Results for crystals of three elements: band gap, minimum optical phonon frequency and volume per atom

Here we have 7 crystals of three elements. Their band gap, minimum optical phonon frequency and volume per atom were computed with LDA+U, using VASP.

\begin{tabular}{lrrrr}
\hline
crystal & structure & band gap (eV) & min. optical phonon at Γ (cm⁻¹) & volume per atom (Å³) \\
\hline
CaMgO2 & R-3m & 4.21 & 220.49 & 11.038 \\
BaSnO3 & cubic perovskite & 0.98 & 131.70 & 13.838 \\
BaZrO3 & cubic perovskite & 3.12 & 105.73 & 14.407 \\
Mg2TeS & P-4m2 & 1.58 & 84.32 & 26.745 \\
RbCdF3 & cubic perovskite & 2.93 & 55.10 & 16.386 \\
BaPbO3 & cubic perovskite & 0.00 & 42.67 & 15.658 \\
MgGeO2 & R-3m & 0.88 & -93.78 & 10.907 \\
\hline
\end{tabular}

If you compare crystals two at a time, the one with the larger band gap mostly also has the higher minimum optical phonon frequency. The tendency does not hold for RbCdF3 compared with BaSnO3. Although the band gap of RbCdF3 is larger, at 2.93 eV against 0.98 eV, its minimum optical phonon frequency of 55.10 cm⁻¹ is lower than the 131.70 cm⁻¹ of BaSnO3. Of all entries, CaMgO2 has the highest minimum optical phonon frequency, at 220.49 cm⁻¹, and MgGeO2 the lowest, at -93.78 cm⁻¹.

Negative numbers in this table are not errors. They stand for imaginary frequencies, and an imaginary frequency shows that the structure is not stable in the form given.